## Results for crystals that contain nitrogen: electronic permittivity and band gap

Below are the electronic permittivity and band gap of 6 crystals that contain nitrogen. They were calculated with VASP, using PBEsol. The geometries had been relaxed with a different method, PBE, prior to these calculations. The mean atomic mass was not a result of the calculations. It followed directly from the formula.

| crystal | electronic relative permittivity | mean atomic mass (u) | band gap (eV) |
|---|---|---|---|
| GaN (rock salt) | 8.549 | 41.9 | 0.3 |
| GaN (NiAs type) | 9.421 | 41.9 | 1.0 |
| ScAlN2 (P3m1) | 5.945 | 25.0 | 3.1 |
| Si3N4 (Fd-3m) | 5.352 | 20.0 | 3.2 |
| Al2BN3 (P3m1) | 4.856 | 17.8 | 3.0 |
| Si2GeN4 (Imma) | 5.867 | 26.4 | 1.8 |

Of all entries, the band gap of Si3N4 was largest (3.2 eV), and that of GaN (rock salt) was smallest (0.3 eV). A larger band gap generally went together with a lower mean atomic mass. Against this tendency, the mean atomic mass of ScAlN2 (25.0 u) was higher than that of Al2BN3 (17.8 u), even though its band gap was larger (3.1 eV against 3.0 eV). Band gaps calculated with PBEsol are usually smaller than measured ones.